### The density of states near the Fermi level and maximum atomic spin moment of crystals of space group P-6m2 from calculations

The table lists the density of states near the Fermi level and maximum atomic spin moment of 13 crystals of space group P-6m2. We calculate all values with PBE in GPAW 26.7.0. For the geometry, we rely on a prior relaxation with PBEsol.

| crystal | DOS within 0.2 eV of the Fermi level (states/eV per atom) | max. spin moment of an atom (μB) |
|---|---|---|
| YGaRu3Bi | 1.15 | 0.000 |
| Ru4SiGe | 1.44 | 0.156 |
| AlNi3 | 1.25 | 0.378 |
| ZnCr4SnC2 | 0.95 | 0.504 |
| In3Ni4Au | 0.98 | 0.629 |
| Cr4AlPbC2 | 0.92 | 0.716 |
| VTl2CS | 0.56 | 0.896 |
| CoCu6Pt | 0.83 | 1.447 |
| YGaFe3Bi | 0.88 | 1.957 |
| GaIn2FeTe6 | 0.60 | 2.107 |
| FeCo2Pd | 1.09 | 2.456 |
| NbRuBr2N2 | 0.57 | 2.635 |
| Mn4TeSeS2 | 0.76 | 3.564 |

Most crystals follow one pattern here: the larger the maximum atomic spin moment, the lower the density of states near the Fermi level. FeCo2Pd does not follow this trend. Its maximum atomic spin moment is larger than that of VTl2CS (2.456 μB against 0.896 μB), but its density of states near the Fermi level is higher (1.09 states/eV per atom against 0.56 states/eV per atom).

The largest maximum atomic spin moment we find is that of Mn4TeSeS2, 3.564 μB, and the smallest maximum atomic spin moment is that of YGaRu3Bi, 0.000 μB. Averaged over the 3 crystals that contain iron, the maximum atomic spin moment is 2.173 μB. For the remaining crystals, the mean is 1.093 μB.